### Band gap and ionisation energy in a set of films with (110) faces

For 9 films with (110) faces, the band gap and ionisation energy were calculated with rSCAN, using GPAW, and are listed in the table. The crystal structures had been relaxed with r2SCAN before these calculations.

| crystal | crystal structure | film | band gap (eV) | ionisation energy (eV) |
|---|---|---|---|---|
| Al3As2N(110) | – | 12 Å, N at the surface | 0.219 | 4.78 |
| Al3SbAs2(110) | – | 12 Å, Sb at the surface | 0.719 | 5.00 |
| HgSe(110) | zinc blende | 6.5 Å | 0.952 | 5.58 |
| Al3As2P(110) | – | 12 Å, P at the surface | 1.360 | 5.69 |
| GaP(110) | zinc blende | 17.5 Å | 1.370 | 5.64 |
| AlAs(110) | zinc blende | 8.1 Å | 1.505 | 5.71 |
| AgGaS2(110) | I-42d | 12.0 Å | 2.038 | 6.30 |
| SnC(110) | zinc blende | 8.9 Å, H-capped | 2.071 | 4.70 |
| NaLiSiH6(110) | F-43m | 7.5 Å | 2.120 | 4.86 |

There is no clear connection between the band gap and the ionisation energy of these crystals. The band gap of AgGaS2(110), 2.038 eV, is close to the 2.071 eV of SnC(110). Their values of the ionisation energy are well apart, 6.30 eV and 4.70 eV.